**The elastic constant C12, density and shear modulus of crystals that contain strontium**

Here I collect 6 crystals that contain strontium together with their elastic constant C12, density and shear modulus. All values come from my own SevenNet-0 calculations in SevenNet 0.13.0.

| crystal | structure | C12 (GPa) | density (g/cm³) | shear modulus (GPa) |
|---|---|---|---|---|
| SrHfRu2O6 | Fm-3m | 163.66 | 7.731 | 20.98 |
| Sr3Hf2NbO9 | P4/mmm | 84.93 | 6.742 | 79.19 |
| SrTi2PbO6 | I4mm | 69.73 | 6.238 | 41.24 |
| Sr2Mn2ZnSn3 | I4mm | 21.01 | 5.446 | 15.00 |
| Sr2TiMnO6 | Fm-3m | 79.41 | 5.261 | 81.54 |
| Sr2TiN2Cl2 | I4/mmm | 66.60 | 4.136 | 33.77 |

Broadly, I see elastic constant C12 and density rising and falling together here, in the sense that a higher elastic constant C12 tends to come with a higher density. Compare Sr2TiMnO6 and SrTi2PbO6. The elastic constant C12 is 79.41 GPa for Sr2TiMnO6 and 69.73 GPa for SrTi2PbO6, the density 5.261 g/cm³ and 6.238 g/cm³. Here the crystal with the higher elastic constant C12 has the lower density, contrary to the trend. Splitting the table into the 3 crystals that contain titanium and the rest, I find mean values of density of 5.212 g/cm³ and 6.640 g/cm³.